The table lists the calculated density of states near the Fermi level and Fermi velocity of 17 crystals that contain germanium, obtained with PBEsol in VASP. Mean atomic masses are taken from the formulas, not from the calculations.

| crystal | DOS within 0.2 eV of the Fermi level (states/eV per atom) | mean Fermi velocity (×10⁵ m/s) | mean atomic mass (u) |
|---|---|---|---|
| Ta2Ge (CdI2 type) | 0.44 | 3.98 | 145 |
| GePb (I-4m2) | 0.51 | 11.85 | 140 |
| Hf2GeSn (R3m) | 0.59 | 2.75 | 137 |
| TaGe (I-4m2) | 0.58 | 5.82 | 127 |
| HgGeTeSe (P4/mmm) | 0.32 | 6.22 | 120 |
| TaSiGe2 (R-3m) | 0.42 | 6.00 | 89 |
| TaSiGe2 (R3m) | 0.65 | 2.89 | 89 |
| ZrGe (NiAs type) | 0.36 | 4.42 | 82 |
| NiRuGe2 (Heusler) | 0.89 | 3.70 | 76 |
| GeAs (rock salt) | 0.35 | 14.52 | 74 |
| NiGe (R-3m) | 0.67 | 4.33 | 66 |
| Si2GeSn (Cm) | 0.34 | 9.12 | 62 |
| TiVGe2 (Pmm2) | 0.64 | 4.02 | 61 |
| TiNbGeC (R3m) | 0.57 | 4.33 | 56 |
| NiSiGe (half-Heusler) | 0.33 | 7.56 | 53 |
| Sc2GeS (R-3m) | 0.34 | 4.28 | 49 |
| LiGe (Immm) | 0.18 | 6.61 | 40 |

The crystals with a higher Fermi velocity mostly have a lower density of states near the Fermi level. One exception is GePb, whose Fermi velocity (11.85 ×10⁵ m/s) is higher than that of Sc2GeS (4.28 ×10⁵ m/s) while its density of states near the Fermi level (0.51 states/eV per atom) is higher than that of Sc2GeS (0.34 states/eV per atom).